Values of ionisation energy, band gap and electron affinity are given for 15 single layers. They were obtained from HSEsol calculations run in VASP. All calculations use structures previously relaxed with PBEsol.

| crystal | ionisation energy (eV) | band gap (eV) | electron affinity (eV) |
|---|---|---|---|
| MgCl2 | 9.229 | 7.44 | 1.79 |
| Zr3SnS8 | 7.107 | 0.77 | 6.34 |
| VPC2 | 6.877 | 0.67 | 6.21 |
| PtSnS4 | 6.762 | 2.14 | 4.62 |
| BN | 6.684 | 5.77 | 0.92 |
| ZrS3 | 6.555 | 1.91 | 4.65 |
| BiSbS3 | 6.396 | 1.24 | 5.16 |
| GeS2 | 6.354 | 2.60 | 3.75 |
| PtSe2 | 6.253 | 1.96 | 4.29 |
| Hf2Se3S | 6.157 | 1.18 | 4.98 |
| Sb4Se5S | 6.108 | 1.55 | 4.56 |
| PtSnSe2S2 | 6.057 | 1.53 | 4.53 |
| WMoSe4 | 5.670 | 2.05 | 3.62 |
| Mo3Te2Se4 | 5.523 | 1.92 | 3.60 |
| Sn4TeSe3 | 4.280 | 0.92 | 3.36 |

Crystals with a larger band gap tend to have a smaller electron affinity. An exception is PtSnS4: its band gap is larger than that of Sn4TeSe3 (2.14 eV against 0.92 eV), yet its electron affinity is larger (4.62 eV against 3.36 eV). MgCl2 has the largest band gap in the table, 7.44 eV. The smallest is that of VPC2, 0.67 eV.